Longitudinal speed of sound and basal-plane Drude plasma energy in crystals of space group P-3m1 that contain nitrogen

This table gives calculated values of the longitudinal speed of sound and basal-plane Drude plasma energy for 10 crystals of space group P-3m1 that contain nitrogen. The calculations were carried out with PBEsol in the unnamed code.

| crystal | longitudinal speed of sound (km/s) | basal-plane Drude plasma energy (eV) |
|---|---|---|
| HfTi2N3 | 7.820 | 6.744 |
| HfNb2CN2 | 7.231 | 7.384 |
| Hf2TiCN2 | 6.812 | 6.015 |
| Zr2HfCN2 | 7.281 | 7.066 |
| Zr2NbCN2 | 8.245 | 5.921 |
| ZrHf2CN2 | 6.670 | 7.434 |
| Ti2RuC2N | 8.376 | 2.645 |
| Hf2NbCN2 | 6.698 | 6.745 |
| TaMo2C2N | 7.035 | 6.702 |
| Zr2RuN3 | 7.925 | 4.543 |

In general, the basal-plane Drude plasma energy is lower where the longitudinal speed of sound is higher, with some exceptions. A case that does not fit is that of Zr2HfCN2 and Hf2TiCN2. The longitudinal speed of sound is 7.281 km/s for Zr2HfCN2 and 6.812 km/s for Hf2TiCN2, and the basal-plane Drude plasma energy is 7.066 eV and 6.015 eV, so the crystal with the higher longitudinal speed of sound here has the higher basal-plane Drude plasma energy. The same kind of departure appears when HfNb2CN2 is compared with Hf2NbCN2. At 7.231 km/s, the longitudinal speed of sound of HfNb2CN2 is higher than that of Hf2NbCN2, which is 6.698 km/s, but the basal-plane Drude plasma energy of HfNb2CN2, at 7.384 eV, is higher than the value of 6.745 eV for Hf2NbCN2. Of all the entries, ZrHf2CN2 shows the lowest longitudinal speed of sound and Ti2RuC2N the highest, with values of 6.670 km/s and 8.376 km/s respectively. The 6 crystals that contain hafnium have a mean longitudinal speed of sound of 7.085 km/s, compared with 7.895 km/s for the others.